## Computed mean nearest-neighbour distance, density, basal-plane Drude plasma energy and product of resistivity and mean free path across crystals that contain indium

The table below lists the mean nearest-neighbour distance, density, basal-plane Drude plasma energy and product of resistivity and mean free path of 7 crystals that contain indium, all calculated with r2SCAN in the unnamed code.

| crystal | mean nearest-neighbour distance (Å) | density (g/cm³) | basal-plane Drude plasma energy (eV) | resistivity × mean free path (×10⁻¹⁶ Ω m²) |
|---|---|---|---|---|
| TiIn2 (I4/mmm) | 2.953 | 7.28 | 3.515 | 23.43 |
| Ti2In (I4/mmm) | 2.878 | 6.27 | 4.138 | 11.16 |
| In2Ir (I4/mcm) | 2.781 | 11.63 | 7.042 | 9.86 |
| InAuPdSn (P3m1) | 2.753 | 10.51 | 7.692 | 9.54 |
| In4NiAu (P4/mmm) | 2.706 | 9.21 | 7.328 | 10.85 |
| InBP2 (R-3m) | 2.377 | 4.90 | 8.164 | 7.92 |
| InCu2N (R-3m) | 2.253 | 7.87 | 7.505 | 8.80 |

Crystals with a larger mean nearest-neighbour distance tend to have a larger product of resistivity and mean free path as well, though the trend is not strict. The trend breaks for In2Ir relative to In4NiAu, where a larger mean nearest-neighbour distance (2.781 Å rather than 2.706 Å) comes with a product of resistivity and mean free path that is smaller, namely 9.86 ×10⁻¹⁶ Ω m² rather than 10.85 ×10⁻¹⁶ Ω m². Of all the entries, TiIn2 shows the largest mean nearest-neighbour distance (2.953 Å) and InCu2N the smallest (2.253 Å).